**Crystals of the CdI2 type: lattice parameter a and elastic constant C13**

Using SIESTA with vdW-DF-cx, the lattice parameter a and elastic constant C13 were calculated for 9 crystals of the CdI2 type, and the results are collected below.

```
crystal  a (Å)  C13 (GPa)
GeSe2     3.66         32
HfS2      3.60          7
HfSe2     3.72         10
SnSe2     3.89         24
ZrS2      3.63         11
HfTe2     3.93         18
NbS2      3.33         15
PtTe2     4.07         47
PtSe2     3.76         41
```

A larger lattice parameter a is, for the most part, accompanied by a higher elastic constant C13. The tendency does not hold for HfSe2 and NbS2. Although HfSe2 has a larger lattice parameter a (3.72 Å, against 3.33 Å for NbS2), its elastic constant C13 of 10 GPa is lower than the 15 GPa of NbS2. In the series HfS2 3.60 Å, HfSe2 3.72 Å, HfTe2 3.93 Å, where one element moves down its group, the lattice parameter a rises at each step.